**Density of states near the Fermi level and change in volume per atom of point defects in crystals that contain carbon**

The table lists the density of states near the Fermi level and change in volume per atom of 16 point defects in crystals that contain carbon, calculated with PBE in VASP 6.6.1.

```
crystal    crystal structure                                                                 defect  DOS within 0.4 eV of the Fermi level (states/eV per atom)  change in volume (%)
TiTa2C3                 C2/m  O-doped, −0.75% biaxial strain in the (11-20) plane, cell of 24 atoms                                                        0.3                 0.293
Zr4C3N                 Pm-3m                                              F-doped, cell of 32 atoms                                                        0.2                 0.602
Ti3NbC4                 R-3m                                                                6.25% P                                                        0.3                 3.038
Nb3W2C2N3               P3m1                                                                  25% B                                                        0.3                 0.887
Ti3CN2                 P-3m1                                                                12.5% P                                                        0.4                 4.919
Si3C                    P3m1                                                                11.1% P                                                        0.2                 3.813
NbWMoC3                 P3m1                                              N-doped, cell of 24 atoms                                                        0.3                -0.464
Zr6CN3                    R3                                              B-doped, cell of 30 atoms                                                        0.6                 1.286
TiC                 P6_3/mmc                                              P-doped, cell of 32 atoms                                                        0.2                 3.163
GeSn2C                 P-4m2                                                                12.5% N                                                        0.2                 0.156
HfTa2C3                P-3m1                                             Mn-doped, cell of 24 atoms                                                        0.3                -1.509
Hf2Al4C5                R-3m                                                                 25% In                                                        0.1                 5.901
ZrNbC2                P4/mmm                                             Pb-doped, cell of 32 atoms                                                        0.3                 1.486
Ti2C                   Fd-3m                                                                  25% B                                                        0.6                 2.130
NbMoCN                  P3m1                                                                11.1% O                                                        0.4                 0.213
WMoC2                  P-3m1                                                                 25% In                                                        0.3                 3.492
```

The change in volume per atom does not follow the density of states near the Fermi level in any clear way here.